## Formation energy and volume per atom of crystals of three elements

The table lists the formation energy and volume per atom of 10 crystals of three elements, calculated with r2SCAN in VASP 6.6.1. The mean atomic mass is not a calculated result. It follows directly from the chemical formula.

```json
[
  {"crystal": "Sn2SeS", "structure": "P4/nmm", "mean atomic mass (u)": 87.11, "formation energy (eV/atom)": -0.4067, "volume per atom (Å³)": 27.75},
  {"crystal": "NaCdP", "structure": "P6_3mc", "mean atomic mass (u)": 55.46, "formation energy (eV/atom)": -0.3700, "volume per atom (Å³)": 25.34},
  {"crystal": "TiSn3S8", "structure": "R-3m", "mean atomic mass (u)": 55.04, "formation energy (eV/atom)": -0.7009, "volume per atom (Å³)": 22.85},
  {"crystal": "Sc2InPd", "structure": "F-43m", "mean atomic mass (u)": 77.79, "formation energy (eV/atom)": -0.4916, "volume per atom (Å³)": 19.37},
  {"crystal": "TiMoS4", "structure": "Cmmm", "mean atomic mass (u)": 45.34, "formation energy (eV/atom)": -0.9478, "volume per atom (Å³)": 19.07},
  {"crystal": "BaSrO2", "structure": "P-6m2", "mean atomic mass (u)": 64.24, "formation energy (eV/atom)": -2.8395, "volume per atom (Å³)": 18.73},
  {"crystal": "MgZnAg6", "structure": "P4/mmm", "mean atomic mass (u)": 92.11, "formation energy (eV/atom)": -0.0722, "volume per atom (Å³)": 16.95},
  {"crystal": "MgGeN2", "structure": "P3m1", "mean atomic mass (u)": 31.24, "formation energy (eV/atom)": -0.5523, "volume per atom (Å³)": 11.94},
  {"crystal": "TaWN2", "structure": "P4/mmm", "mean atomic mass (u)": 98.20, "formation energy (eV/atom)": -0.3574, "volume per atom (Å³)": 10.46},
  {"crystal": "HfNb3O8", "structure": "R-3m", "mean atomic mass (u)": 48.77, "formation energy (eV/atom)": -2.8976, "volume per atom (Å³)": 10.33}
]
```

The volume per atom ranges from 10.33 Å³ for HfNb3O8 to 27.75 Å³ for Sn2SeS. Sorted by formation energy, the crystals show no systematic order in volume per atom.